## Films with (110) faces: band gap, electron affinity and ionisation energy

Ran 9 films with (110) faces in GPAW with HSE06@PBE. The table lists the resulting band gap, electron affinity and ionisation energy. Crystal structures: relaxed with PBE first. The values here were calculated on those.

| crystal | crystal structure | film | band gap (eV) | electron affinity (eV) | ionisation energy (eV) |
|---|---|---|---|---|---|
| GeSnO4(110) | I4_1md | 7.0 Å | 3.1 | 6.1 | 9.26 |
| HfSnS4(110) | Imma | 10.4 Å | 1.9 | 5.0 | 6.87 |
| SnSe2(110) | I-42d | 17.8 Å | 2.0 | 4.8 | 6.79 |
| In2Si2O7(110) | C2/m | 15.7 Å | 3.9 | 4.7 | 8.64 |
| ZnSe(110) | zinc blende | 18.3 Å | 2.4 | 3.9 | 6.36 |
| Si3GeC2(110) | C222_1 | 9.1 Å | 1.0 | 3.9 | 4.93 |
| InP(110) | – | 8 Å, P at the surface | 1.8 | 3.8 | 5.63 |
| Pb3SeS2(110) | I4/mmm | 6.1 Å | 1.9 | 2.9 | 4.81 |
| SiC(110) | zinc blende | 7.8 Å, H-capped | 3.0 | 2.7 | 5.71 |

Band gap and ionisation energy tend to rise together here. There are exceptions. SiC(110) and HfSnS4(110) go against this. Band gap: 3.0 eV for SiC(110), 1.9 eV for HfSnS4(110). Ionisation energy: 5.71 eV for SiC(110), 6.87 eV for HfSnS4(110). So SiC(110) has the larger band gap but the lower ionisation energy. The band gap of In2Si2O7(110) is the largest here, 3.9 eV. That of Si3GeC2(110) is the smallest, 1.0 eV.